Films with (100) faces that contain oxygen: calculated electron affinity, ionisation energy, mean nearest-neighbour distance and minimum direct gap

Using the unnamed code with PBE, I obtained electron affinity, ionisation energy, mean nearest-neighbour distance and minimum direct gap for 9 films with (100) faces that contain oxygen. These are listed in the table.

| crystal | crystal structure | film | electron affinity (eV) | ionisation energy (eV) | mean nearest-neighbour distance (Å) | minimum direct gap (eV) |
|---|---|---|---|---|---|---|
| ZrHfO4(100) | P2_1 | 15.3 Å | 3.719 | 7.218 | 2.06 | 3.50 |
| ZrO2(100) | P4_2/nmc | 9.1 Å | 2.185 | 5.070 | 2.06 | 3.06 |
| SiGeO4(100) | Cmmm | 12.3 Å | 5.421 | 8.011 | 1.78 | 2.59 |
| SrZrTiPbO6(100) | I-4 | 8.6 Å | 3.262 | 5.806 | 2.06 | 2.54 |
| HfTiO4(100) | C2/m | 15.4 Å | 3.765 | 6.045 | 1.95 | 2.52 |
| SrCaTi2O6(100) | I-42m | 8.2 Å | 3.642 | 6.073 | 2.00 | 2.43 |
| AlGaTeO6(100) | P-42_1m | 4.6 Å | 6.173 | 8.018 | 1.82 | 1.85 |
| TiSiO4(100) | Cmmm | 15.7 Å | 6.520 | 7.467 | 1.80 | 0.95 |
| Ca4P2O(100) | I4/mmm | 9.0 Å | 2.095 | 2.965 | 2.53 | 0.87 |

The electron affinity and the ionisation energy tend to rise together: a larger electron affinity usually comes with a higher ionisation energy. HfTiO4(100) and ZrHfO4(100) are an exception. HfTiO4(100) has the larger electron affinity (3.765 eV against 3.719 eV). Yet its ionisation energy is lower, at 6.045 eV against 7.218 eV.